# Distance to the site's neighbours and change in volume per atom of selected point defects in crystals that contain oxygen

We report the distance to the site's neighbours and change in volume per atom of 9 point defects in crystals that contain oxygen. All values were obtained from r2SCAN calculations performed with the unnamed plane-wave code.

| crystal | crystal structure | defect | mean distance to neighbours (Å) | change in volume (%) |
|---|---|---|---|---|
| CoPtO2 | R-3m | Ag-doped, cell of 28 atoms | 2.10 | 1.00 |
| YNbO4 | P2/c | Ti-doped, cell of 24 atoms | 2.34 | −1.25 |
| ZrTiO4 | C2/m | Nb-doped, cell of 36 atoms | 1.97 | 1.32 |
| LiNbO3 | R3c | V-doped, cell of 40 atoms | 1.94 | −1.16 |
| NbVO4 | I4_1md | 16.7% W | 1.94 | −0.23 |
| CaV2O5 | Pmmn | 12.5% Nb | 1.78 | 1.72 |
| BiSeO | I4/mmm | N-doped, cell of 30 atoms | 2.29 | 1.14 |
| LiTi2O4 | Imm2 | N-doped, cell of 35 atoms | 1.98 | 0.98 |
| BaTiO3 | Amm2 | 25% Zr | 2.10 | 3.65 |

Of all entries, BaTiO3 with 25% Zr shows the largest change in volume per atom, 3.65 %, whereas the change in volume per atom of Ti-doped YNbO4, −1.25 %, is the smallest. The present results reveal no clear association between distance to the site's neighbours and change in volume per atom. Crystals that contain niobium, 3 in number, show a mean change in volume per atom of −0.88 %, whereas the others show a mean of 1.64 %.